Table of substitution energy and density of states near the Fermi level for zirconium-doped crystals

The table lists the substitution energy and density of states near the Fermi level of 18 zirconium-doped crystals, which we calculate with PBE in GPAW.

```
crystal    crystal structure                                                                defect  substitution energy (eV)  DOS within 0.4 eV of the Fermi level (states/eV per atom)
ScCd3               P6_3/mmc                                            Zr-doped, cell of 24 atoms                      0.49                                                        0.6
TaNb3Al12               Pmmm                                            Zr-doped, cell of 32 atoms                     −0.08                                                        0.2
Hf3Ge2                P4/mbm                                            Zr-doped, cell of 30 atoms                     −0.18                                                        0.6
HfTiC2                  R-3m                                            Zr-doped, cell of 28 atoms                     −0.02                                                        0.2
TiSe2                      –                                     Zr-doped, sheet, cell of 36 atoms                     −0.56                                                        0.3
Ti4Si7Ge                  C2                                            Zr-doped, cell of 24 atoms                      0.08                                                        0.4
WSiGe                   Pmmn                                            Zr-doped, cell of 24 atoms                     −0.94                                                        0.3
TiTaMo6               P4/mmm                                            Zr-doped, cell of 32 atoms                      0.53                                                        0.7
NbCo2            cubic Laves                                            Zr-doped, cell of 24 atoms                     −0.45                                                        1.5
TiSi                    Cmmm                                            Zr-doped, cell of 32 atoms                      0.09                                                        0.6
TaP                  WC type  Zr-doped, −1.2% biaxial strain in the (0001) plane, cell of 36 atoms                     −0.23                                                        0.2
Hf5Si3N             P6_3/mcm                                            Zr-doped, cell of 36 atoms                     −0.14                                                        0.4
Sc3Ta3Cd2              P-4m2                                            Zr-doped, cell of 32 atoms                     −0.24                                                        0.9
Ti4Al3Ga                Pmmm                                            Zr-doped, cell of 32 atoms                      0.02                                                        0.9
HfTi3Si4                  Pm                                            Zr-doped, cell of 32 atoms                     −0.22                                                        0.4
ScTaMo4                F-43m                                            Zr-doped, cell of 24 atoms                     −0.25                                                        0.6
TiAu                  P4/nmm                                            Zr-doped, cell of 32 atoms                     −0.08                                                        0.6
TaNbC                   P3m1                                            Zr-doped, cell of 27 atoms                      0.16                                                        0.4
```

Zr-doped WSiGe gives the lowest substitution energy we find in this table, −0.94 eV, while Zr-doped TiTaMo6 gives the highest substitution energy, 0.53 eV. The substitution energy does not follow the density of states near the Fermi level in any clear way in this set.